For 8 crystals that contain strontium, the table gives the density and volume per atom as calculated with PET-OMat-S in UPET 0.3.1. The mean atomic mass comes from the formula alone, not from the calculations.

| crystal | density (g/cm³) | volume per atom (Å³) | mean atomic mass (u) |
|---|---|---|---|
| Sr2NdIn (Heusler) | 4.78 | 37.72 | 109 |
| SrBr2 (fluorite) | 3.96 | 34.59 | 82 |
| SrGe2 (CdI2 type) | 4.96 | 26.00 | 78 |
| SrCu2As2 (I4/mmm) | 6.30 | 19.23 | 73 |
| SrNiWPbO6 (F-43m) | 8.12 | 12.95 | 63 |
| SrZnO2 (Pnma) | 5.38 | 14.28 | 46 |
| SrO2 (I4/mmm) | 4.56 | 14.52 | 40 |
| SrCaTiMnO6 (Pmmm) | 4.68 | 11.59 | 33 |

Highest value of volume per atom: Sr2NdIn, 37.72 Å³. Lowest value: SrCaTiMnO6, 11.59 Å³. Crystals with a higher mean atomic mass mostly have a larger volume per atom as well. An exception: SrNiWPbO6, with a higher mean atomic mass than SrO2 (63 u against 40 u), has a volume per atom of 12.95 Å³, which is smaller than the 14.52 Å³ of SrO2. Of the crystals in the table, 4 contain oxygen. Their mean volume per atom is 13.33 Å³, against 29.39 Å³ for the remaining ones.